Each row of the table below is one of 11 crystals that contain tantalum. The columns give the density and mean nearest-neighbour distance, which we calculated with PBE in VASP 6.6.1.

```
crystal             density (g/cm³)  mean nearest-neighbour distance (Å)
TiTa5C6 (Cmmm)                12.80                               2.2093
TaW2MoP4 (P-6m2)              10.70                               2.4762
TaNb2N3 (Cmcm)                10.54                               2.2115
TaNb2WB4 (R3m)                10.34                               2.2779
HfTaSi2 (R-3m)                 9.55                               2.6050
SrTa2PbO6 (P4/mmm)             9.25                               2.1976
Ta2NbWSe8 (P2/m)               8.03                               2.5526
TaSbS8 (P422)                  4.19                               2.2450
Li16Ta2N8O (R-3)               3.79                               2.0098
TaSbS5 (P2/m)                  3.55                               2.4198
K2TaCl6 (Fm-3m)                3.05                               2.6720
```

The density was highest for TiTa5C6 at 12.80 g/cm³ and lowest for K2TaCl6 at 3.05 g/cm³. We also compared the density with the mean nearest-neighbour distance, but in this table the two showed no clear relation.